# Worked example: band gaps of crystals of space group P-1

Using PBE as implemented in Quantum ESPRESSO 7.5, the band gaps were calculated for 13 crystals of space group P-1. The results are shown below. No calculation is needed for the mean atomic mass, which is determined by the formula alone.

```
crystal      mean atomic mass (u)  band gap (eV)
Ta4AgBiO12                  68.48           2.58
HfSi2SnO8                   40.11           2.58
Zr2HfTiO8                   44.73           2.50
Nb4AgBiO12                  48.91           2.35
ZnCdPt2F12                  49.75           1.99
ZnAl3GaCdO8                 32.60           1.93
V4AgBiO12                   39.59           1.52
Ca8SbAsP2I4                 67.93           1.27
ScInN2                      46.95           1.22
RbCdGeAs2                   84.07           0.71
Y2Sc4AlInN8                 38.22           0.68
Sc8AlInN10                  32.08           0.53
YW6P4Cl4                    97.18           0.00
```

In the series V4AgBiO12 1.52 eV, Nb4AgBiO12 2.35 eV, Ta4AgBiO12 2.58 eV, only one element changes, and the band gap increases every time it is replaced by the next heavier one. If we sort the crystals by mean atomic mass, the band gap goes up and down without a clear pattern.